Here we have 11 crystals of four elements, and the table gives their density and volume per atom as we calculate them with SevenNet-l3i5 in SevenNet 0.13.0. Unlike the other columns, the mean atomic mass follows from the formula rather than from the calculations.

```
crystal              density (g/cm³)  mean atomic mass (u)  volume per atom (Å³)
Al10GaInN12 (C2/m)              4.81                  25.9                 8.948
Li2Mn3CoO8 (R-3m)               4.26                  26.1                10.176
Zr2HfTiO8 (I-4)                 6.54                  44.7                11.350
ZrNbCN (P3m1)                   7.30                  52.5                11.949
GdGa2InO6 (Cm)                  6.48                  50.8                13.001
BaCaTiO4 (I4mm)                 4.78                  41.3                14.366
LaLuCl2O2 (Imma)                6.24                  69.5                18.476
YCd4BiO4 (P4/mmm)               6.96                  81.2                19.365
Na2LiCuSe2 (P-6m2)              3.75                  45.7                20.267
Ca2ZnCdSe4 (P4/mmm)             4.87                  71.7                24.439
SrCuBiSe3 (Cmcm)                6.45                  99.5                25.620
```

Of all these crystals, Al10GaInN12 shows the smallest volume per atom at 8.948 Å³, while SrCuBiSe3 reaches 25.620 Å³, the largest volume per atom here. Mean atomic mass and volume per atom tend to move together here: a higher mean atomic mass usually comes with a larger volume per atom. Compare ZrNbCN with BaCaTiO4. With 52.5 u against 41.3 u, ZrNbCN has the higher mean atomic mass, yet its volume per atom of 11.949 Å³ comes out smaller than the 14.366 Å³ we find for BaCaTiO4. Group the 3 crystals that contain selenium together, and their mean volume per atom comes to 23.442 Å³. The rest come to 13.454 Å³.